This page collects the work function and surface energy of 15 films with (110) faces, as calculated with PBEsol in VASP 6.6.1.

```
crystal,crystal structure,film,work function (eV),surface energy (J/m²)
NiPt(110),P4/mmm,13.3 Å,5.43,2.4
FeNiB2(110),Amm2,6.2 Å,5.37,2.3
PtIr4(110),I4/m,8.6 Å,5.26,3.4
FeNi2Pt(110),Pmmm,8.4 Å,5.25,2.1
NiW2(110),I4/mmm,9.0 Å,5.09,3.0
Fe(110),bcc,5.9 Å,4.99,2.9
ZnRu2Si(110),P4/mmm,6.2 Å,4.86,2.2
Zn2AgAu(110),Heusler,6.6 Å,4.73,1.0
SnSb(110),rock salt,8.6 Å,4.68,0.5
NbAs(110),I4_1md,3.6 Å,4.34,2.0
Al4CuW(110),Cmme,9.0 Å,4.29,1.5
MgCuSn(110),half-Heusler,10.9 Å,4.26,1.0
HfTiC2(110),P4/mmm,6.7 Å,4.16,1.9
YAlSi(110),Cmcm,14.8 Å,4.05,1.6
Li2InAg(110),F-43m,6.9 Å,3.81,0.9
```

- PtIr4(110) has the highest surface energy in the table, at 3.4 J/m², while SnSb(110) has the lowest surface energy, at 0.5 J/m².
- Broadly speaking, crystals whose surface energy is higher mostly have a larger work function too.
- This does not hold for YAlSi(110) and SnSb(110). The surface energy of YAlSi(110) is higher (1.6 J/m² against 0.5 J/m²), but its work function of 4.05 eV is smaller than the 4.68 eV of SnSb(110).